## Calculated work function and density of states near the Fermi level of films with (010) faces

The table below lists work function and density of states near the Fermi level for 14 films with (010) faces. All values were calculated at the PBE level with SIESTA. Geometry relaxation had been carried out with PBEsol and was not repeated here.

\begin{tabular}{lrrrr}
\hline
crystal & crystal structure & film & work function (eV) & DOS within 0.2 eV of the Fermi level (states/eV per atom) \\
\hline
PtRhO4(010) & Cmmm & 9.6 Å & 6.48 & 0.580 \\
NiPtRu2(010) & Cm & 5.3 Å & 4.59 & 1.532 \\
TiSi2(010) & Fddd & 6.1 Å & 4.54 & 0.616 \\
Pd5PtGe3(010) & Amm2 & 17.3 Å & 4.49 & 0.260 \\
NiPtSiGe(010) & Pmc2\_1 & 11.8 Å & 4.49 & 0.470 \\
TiPdSi2(010) & P2\_1/m & 3.5 Å & 4.32 & 0.753 \\
Pd2SiGe(010) & Pmc2\_1 & 18.5 Å & 4.14 & 0.379 \\
TiTaAl6(010) & C2/m & 9.5 Å & 4.08 & 0.568 \\
CoNiSiGe(010) & Pmc2\_1 & 5.8 Å & 3.98 & 0.458 \\
ScVSi2Ge2(010) & Amm2 & 3.6 Å & 3.93 & 0.863 \\
TiNiGe2(010) & Pmn2\_1 & 11.5 Å & 3.75 & 0.533 \\
TiSi(010) & Cmmm & 16.5 Å & 3.31 & 0.639 \\
NaLaZn2Ag2(010) & Cm & 4.7 Å & 3.02 & 0.632 \\
LaAu(010) & Cmcm & 22.7 Å & 1.86 & 0.868 \\
\hline
\end{tabular}

Within this set, the work function does not follow the density of states near the Fermi level in any evident way. The largest work function in the table belongs to PtRhO4(010) (6.48 eV), the smallest to LaAu(010) (1.86 eV).